Using MACE 0.3.16 at the MACE-MPA-0 level, we calculated the volume per atom, density and maximum zone-centre phonon frequency without LO shift of 9 crystals of space group P3m1. The results are tabulated below. Unlike the other columns, the mean atomic mass requires no calculation, as it is fixed by the formula.

| crystal | volume per atom (Å³) | density (g/cm³) | max. phonon at Γ, no LO shift (cm⁻¹) | mean atomic mass (u) |
|---|---|---|---|---|
| Zn8Se3S5 | 21.52 | 4.439 | 308.14 | 58 |
| TaNb2CN2 | 11.18 | 10.072 | 530.13 | 68 |
| YGaAs2 | 28.71 | 4.460 | 224.60 | 77 |
| Al2SbP3 | 23.44 | 3.172 | 411.57 | 45 |
| EuZn2SeC | 17.90 | 6.933 | 436.62 | 75 |
| Ge7C | 20.67 | 5.226 | 474.40 | 65 |
| GaAl3N4 | 10.94 | 3.923 | 823.08 | 26 |
| Hf3Nb2 | 20.69 | 11.577 | 149.69 | 144 |
| CoIrRu | 13.27 | 14.689 | 217.35 | 117 |

Crystals with a higher mean atomic mass generally have a lower maximum zone-centre phonon frequency without LO shift, although the trend is not without exceptions. TaNb2CN2 and Al2SbP3 go against this tendency. TaNb2CN2 has the higher mean atomic mass (68 u against 45 u), yet its maximum zone-centre phonon frequency without LO shift is higher (530.13 cm⁻¹ against 411.57 cm⁻¹). Another such case is EuZn2SeC. Its mean atomic mass is higher than that of Zn8Se3S5 (75 u and 58 u respectively), yet its maximum zone-centre phonon frequency without LO shift is higher (436.62 cm⁻¹ as opposed to 308.14 cm⁻¹). GaAl3N4 tops the table for maximum zone-centre phonon frequency without LO shift with 823.08 cm⁻¹, while Hf3Nb2 comes last with 149.69 cm⁻¹.